# Summary of electron affinity, minimum direct gap and ionisation energy for films with (10-10) faces

For 13 films with (10-10) faces, the electron affinity, minimum direct gap and ionisation energy were calculated in VASP 6.6.1 with HSE03, and the table collects the results. Before these calculations, the crystal structures were relaxed with PBEsol.

| crystal | crystal structure | film | electron affinity (eV) | minimum direct gap (eV) | ionisation energy (eV) |
|---|---|---|---|---|---|
| InAs(10-10) | wurtzite | 14.9 Å | 4.17 | 0.9 | 5.093 |
| CdTe(10-10) | wurtzite | 7.9 Å | 3.61 | 2.0 | 5.615 |
| AlF3(10-10) | R-3c | 7.1 Å | 3.30 | 8.0 | 11.300 |
| Pb3SeS2(10-10) | P-3m1 | 11.0 Å | 3.93 | 1.2 | 5.080 |
| Al2Ga2In2As3P3(10-10) | – | 7 Å, P at the surface | 3.85 | 1.8 | 5.608 |
| CuH(10-10) | wurtzite | 12.2 Å | 3.77 | 1.8 | 4.980 |
| Al2Ga2In2Sb3As3(10-10) | – | 7 Å, Sb at the surface | 3.66 | 0.6 | 4.288 |
| MgO(10-10) | wurtzite | 11.4 Å | 2.29 | 4.2 | 6.378 |
| AlGaCu2O4(10-10) | P-3m1 | 12.6 Å | 3.55 | 2.7 | 5.651 |
| AlAs(10-10) | wurtzite | 10.4 Å | 3.66 | 2.2 | 5.694 |
| AlGaInAs3(10-10) | – | 7 Å, As at the surface | 3.74 | 1.4 | 5.184 |
| HgTe(10-10) | wurtzite | 12.0 Å | 4.32 | 0.8 | 5.146 |
| SiC(10-10) | P6_3mc | 10.7 Å, H-capped | 2.16 | 3.3 | 5.491 |

At the top of the range in ionisation energy stood AlF3(10-10) with 11.300 eV, and at the bottom Al2Ga2In2Sb3As3(10-10) with 4.288 eV. Where the minimum direct gap was larger, the ionisation energy was usually higher too. A counterexample was CuH(10-10) compared with HgTe(10-10). Its minimum direct gap of 1.8 eV exceeded the 0.8 eV of HgTe(10-10), but its ionisation energy of 4.980 eV was lower than the 5.146 eV of HgTe(10-10).